Crystals of space group P4/mmm that contain fluorine compared by band gap and lattice parameter a

None of the numbers in this table were measured. They are the band gap and lattice parameter a of 9 crystals of space group P4/mmm that contain fluorine, computed with AM05 in VASP.

\begin{tabular}{lrr}
\hline
crystal & band gap (eV) & a (Å) \\
\hline
Li2ClF & 6.6 & 3.35 \\
Na2ClF & 5.2 & 3.75 \\
K2NaBiF6 & 3.4 & 4.52 \\
Rb2NaBiF6 & 3.3 & 4.55 \\
Cs2NaBiF6 & 3.3 & 4.58 \\
ScH2F & 2.1 & 3.89 \\
Ag2ClF & 0.2 & 3.76 \\
GaH2F & 0.0 & 3.42 \\
Cu2ClF & 0.0 & 3.50 \\
\hline
\end{tabular}

Although Na2ClF and Ag2ClF share almost the same lattice parameter a, 3.75 Å and 3.76 Å, the band gap of Na2ClF is 5.2 eV and that of Ag2ClF is 0.2 eV. In this table, the lattice parameter a and the band gap show no clear relation to each other. The 4 crystals that contain sodium have a mean band gap of 3.8 eV, while the rest average 1.8 eV.